**Properties of crystals that contain phosphorus: maximum zone-centre phonon frequency without LO shift, Poisson's ratio and transverse speed of sound**

Calculated values of maximum zone-centre phonon frequency without LO shift, Poisson's ratio and transverse speed of sound are given below for 14 crystals that contain phosphorus. All calculations were performed with PBEsol in VASP 6.6.1.

```
crystal      structure  max. phonon at Γ, no LO shift (cm⁻¹)  Poisson's ratio  transverse speed of sound (km/s)
KNa2P          Heusler                                168.37           0.2501                              2.69
Al5AsP4            I-4                                430.15           0.2749                              4.10
Ga5As4P            R3m                                357.45           0.2423                              2.97
TaNbP2            Imm2                                399.77           0.2623                              3.65
In4SbAs2P          R3m                                301.40           0.3028                              2.11
B3SbAsP           Imm2                                721.83           0.1655                              4.79
AlIn3P4           P3m1                                422.91           0.2929                              2.82
Sn3P4            P-43m                                307.34           0.2240                              2.50
GaP        zinc blende                                356.94           0.2408                              3.57
Al3BAs2P2           Pm                                649.80           0.2575                              3.94
Al4Sb2AsP         P3m1                                419.63           0.2807                              2.94
Ca2AuP         Heusler                                201.27           0.2560                              2.46
Cs4HgP2           R-3m                                320.64           0.3048                              1.21
GaIn5SbP5         P3m1                                340.95           0.2935                              2.46
```

- The maximum zone-centre phonon frequency without LO shift ranges from 168.37 cm⁻¹ for KNa2P to 721.83 cm⁻¹ for B3SbAsP.
- In general, the maximum zone-centre phonon frequency without LO shift is higher where the transverse speed of sound is higher.
- One exception is given by KNa2P and Cs4HgP2, with values of transverse speed of sound of 2.69 km/s and 1.21 km/s and values of maximum zone-centre phonon frequency without LO shift of 168.37 cm⁻¹ and 320.64 cm⁻¹. Here the crystal with the higher transverse speed of sound, KNa2P, has the lower maximum zone-centre phonon frequency without LO shift.
- Among the listed crystals, 6 contain arsenic. Their mean maximum zone-centre phonon frequency without LO shift is 480.04 cm⁻¹, compared with 314.77 cm⁻¹ for the rest.